**Data for crystals with the Heusler structure: calculated lattice parameter a, formation energy and minimum optical phonon frequency**

This table collects calculated lattice parameter a, formation energy and minimum optical phonon frequency for 7 crystals with the Heusler structure. The method throughout is r2SCAN, and the program is VASP 6.6.1.

| crystal | a (Å) | formation energy (eV/atom) | min. optical phonon at Γ (cm⁻¹) |
|---|---|---|---|
| Co2CuSn | 5.877 | 0.2134 | 191.4 |
| NbPtRu2 | 6.238 | -0.0296 | 98.4 |
| Mg2AgSb | 6.979 | -0.1136 | 65.5 |
| CrCo2Ge | 5.688 | -0.1269 | 225.7 |
| Ru2SiAs | 5.988 | -0.1926 | 155.2 |
| Ru2SiGe | 5.934 | -0.3982 | 182.8 |
| MnAlNi2 | 5.764 | -0.5191 | 192.7 |

The highest minimum optical phonon frequency in the table belongs to CrCo2Ge (225.7 cm⁻¹). The lowest minimum optical phonon frequency belongs to Mg2AgSb (65.5 cm⁻¹). In this table the order of the crystals by the lattice parameter a is exactly their order by the minimum optical phonon frequency turned around.